# Computed volume per atom and density of states near the Fermi level of selected crystals of space group Cmmm

Below are the volume per atom and density of states near the Fermi level of 13 crystals of space group Cmmm. They were calculated, not measured. The method was rev-vdW-DF2, and the program was VASP.

```
crystal     volume per atom (Å³)  DOS within 0.2 eV of the Fermi level (states/eV per atom)
AlAuH4                      11.0                                                      0.022
CdCuH2F2                    11.1                                                      0.248
AuBiH4                      13.0                                                      0.250
W2O5                        13.1                                                      0.265
LiFeH4                       7.5                                                      0.444
ZrTaCo4Si4                  13.0                                                      0.482
NbWO4                       11.6                                                      0.504
NaFeH4                       9.3                                                      0.510
Nb3Au                       17.8                                                      0.724
Nb3Cu                       16.6                                                      0.833
Nb3Pd                       17.2                                                      0.850
Ta5Mo                       17.5                                                      1.148
Ta5V                        17.2                                                      1.467
```

No crystal in the table exceeds the volume per atom of Nb3Au, which is 17.8 Å³. None falls below that of LiFeH4, which is 7.5 Å³. In most pairs of crystals, the one with the larger volume per atom also has the higher density of states near the Fermi level.

AuBiH4 does not fit this pattern when set beside NaFeH4. Its volume per atom is larger, 13.0 Å³ against 9.3 Å³. Its density of states near the Fermi level is lower, 0.250 states/eV per atom against 0.510 states/eV per atom. The mean volume per atom is 10.4 Å³ for the 5 crystals that contain hydrogen. For the rest it is 15.5 Å³.